Results for silicon vacancies in crystals that contain germanium: defect formation energy and density of states near the Fermi level

Each of the 9 silicon vacancies in crystals that contain germanium below was calculated with PBEsol in VASP 6.6.1, and the table gives the resulting defect formation energy and density of states near the Fermi level.

| crystal | crystal structure | defect | defect formation energy (eV) | DOS within 0.4 eV of the Fermi level (states/eV per atom) |
|---|---|---|---|---|
| Sr2Ni2SiGe | Pmm2 | Si vacancy, cell of 23 atoms | 2.15 | 0.75 |
| NbWSi3Ge | Amm2 | Si vacancy (next to 3 Ge, 3 Nb, 2 Si and 2 W), cell of 35 atoms | 3.03 | 0.36 |
| Pd6Si2Ge | P3 | Si vacancy (site 2 of 2), cell of 26 atoms | 2.95 | 0.35 |
| W2Si3Ge | Cmmm | Si vacancy (next to 2 Ge, 3 Si and 5 W), cell of 23 atoms | 2.48 | 0.33 |
| Ta2W3Si5Ge5 | Cm | Si vacancy (next to 3 Ge, 2 Si, 1 Ta and 4 W), cell of 44 atoms | 2.47 | 0.27 |
| Si3Ge3C | Cm | Si vacancy (site 6 of 6), cell of 27 atoms | 1.87 | 0.20 |
| Si4GeSn3 | R3m | Si vacancy (site 3 of 4), cell of 31 atoms | 1.37 | 0.18 |
| Si6GeC5 | Cm | Si vacancy (site 4 of 6), cell of 23 atoms | 0.97 | 0.15 |
| Si6GeC3 | Cm | Si vacancy (site 5 of 6), cell of 29 atoms | 1.25 | 0.15 |

The mean density of states near the Fermi level is 0.17 states/eV per atom for the 3 crystals that contain carbon and 0.37 states/eV per atom for those that do not. In most cases a crystal whose density of states near the Fermi level is higher than another's also has a defect formation energy that is higher. One case against the tendency: the Si vacancy in Sr2Ni2SiGe has a density of states near the Fermi level of 0.75 states/eV per atom and the Si vacancy in Pd6Si2Ge one of 0.35 states/eV per atom, but the defect formation energy of the Si vacancy in Sr2Ni2SiGe (2.15 eV) is lower than that of the Si vacancy in Pd6Si2Ge (2.95 eV).